Listed below are 8 crystals that contain aluminium with their volume per atom and shear modulus. The values were calculated in UPET at the PET-OMat-S level. The mean atomic mass was obtained from the formula of each crystal, not from the calculations.

```
crystal	structure	mean atomic mass (u)	volume per atom (Å³)	shear modulus (GPa)
Al3In3Sb4AsP	Cm	84.86	30.3	22.80
AlGa4Sb3P2	R3m	73.31	26.4	31.41
Al8As7P	Pmm2	48.21	23.2	40.39
Al5Co3	Pm	38.96	12.9	46.30
Ti3Al8	C2/m	32.68	16.0	65.87
TaVAl2O8	Cm	34.49	11.6	75.33
Ti2Al3RhRu4	P4mm	68.39	14.0	99.56
Y4Sc3AlN8	P2/m	39.35	12.8	111.16
```

- Crystals with a higher shear modulus mostly had a smaller volume per atom.
- One counterexample was Ti3Al8, whose shear modulus of 65.87 GPa was higher than that of Al5Co3, at 46.30 GPa. Its volume per atom, 16.0 Å³, was nevertheless larger than the 12.9 Å³ found for Al5Co3.
- Averaged over the 3 crystals that contain phosphorus, the shear modulus was 31.53 GPa. For the rest it was 79.64 GPa.
- Of the crystals in the table, Y4Sc3AlN8 had the highest shear modulus, at 111.16 GPa, and Al3In3Sb4AsP the lowest, at 22.80 GPa.

Calculations of this kind did not show whether all of these crystals can be made, and some of them exist only on paper.